Density of states near the Fermi level and Fermi velocity of crystals of three elements

This page collects the calculated density of states near the Fermi level and Fermi velocity of 10 crystals of three elements, obtained with PBE in Quantum ESPRESSO. The geometries used here were relaxed with PBEsol beforehand. The mean atomic mass column is derived from the formula, not computed.

```
crystal     structure  mean atomic mass (u)  DOS within 0.2 eV of the Fermi level (states/eV per atom)  mean Fermi velocity (×10⁵ m/s)
VCrAs2          P-3m1                 63.20                                                       0.66                           2.603
ZrWN2           P-6m2                 75.77                                                       0.39                           6.139
NbWMo2           C2/m                117.16                                                       0.45                           7.439
AlMoN2          P-3m1                 37.74                                                       0.28                           6.503
InAuSb2         P-4m2                138.83                                                       0.49                           6.863
NiReBi   half-Heusler                151.29                                                       1.17                           2.616
Al2CuAg         P-6m2                 56.34                                                       0.25                           8.570
Fe2CoNi        I4/mmm                 57.33                                                       0.97                           2.994
CoRu2Mo         P-6m2                 89.26                                                       1.08                           3.692
Ti2CuAg          P4mm                 66.79                                                       0.58                           3.845
```

Where the Fermi velocity is higher, the density of states near the Fermi level is usually lower. Compare NbWMo2 and AlMoN2: the Fermi velocity of NbWMo2 is higher (7.439 ×10⁵ m/s against 6.503 ×10⁵ m/s), but its density of states near the Fermi level is higher (0.45 states/eV per atom against 0.28 states/eV per atom).

Similar Fermi velocity does not mean similar density of states near the Fermi level: VCrAs2 and NiReBi have 2.603 ×10⁵ m/s and 2.616 ×10⁵ m/s, but 0.66 states/eV per atom and 1.17 states/eV per atom. NiReBi has the highest density of states near the Fermi level in the table, 1.17 states/eV per atom, and Al2CuAg the lowest density of states near the Fermi level, 0.25 states/eV per atom.